Using UPET, the change in volume per atom and distance to the site's neighbours of 8 point defects in crystals that contain silicon were calculated with PET-MAD-S 1.6. The results are tabulated below.

| crystal | crystal structure | defect | change in volume (%) | mean distance to neighbours (Å) |
|---|---|---|---|---|
| Si6GeSn | P-42m | P-doped, cell of 32 atoms | -0.9 | 2.3599 |
| Si7Ge4Sn | Cm | As-doped, cell of 24 atoms | 0.0 | 2.5111 |
| Si3Ge4C | R3m | As-doped, cell of 32 atoms | 0.0 | 2.3984 |
| SiGe2Pb | R3m | Bi-doped, cell of 28 atoms | 0.5 | 2.7294 |
| NbSiAs | P4/nmm | Ge-doped, cell of 24 atoms | 0.6 | 2.6069 |
| Ti2PtIrSi4 | Pm | Zr-doped, cell of 32 atoms | 1.2 | 2.6705 |
| TiSi | Cmmm | 25% Nb | 2.1 | 2.7768 |
| Ti3IrSi4 | Pm | 25% Bi | 15.6 | 2.9431 |

Where the distance to the site's neighbours is larger, the change in volume per atom is usually larger too. An exception is seen for Bi-doped SiGe2Pb and Ge-doped NbSiAs: Bi-doped SiGe2Pb has the larger distance to the site's neighbours of the two (2.7294 Å against 2.6069 Å), yet its change in volume per atom is smaller (0.5 % against 0.6 %). The 3 crystals that contain titanium have a mean distance to the site's neighbours of 2.7968 Å, against 2.5211 Å for the remaining crystals.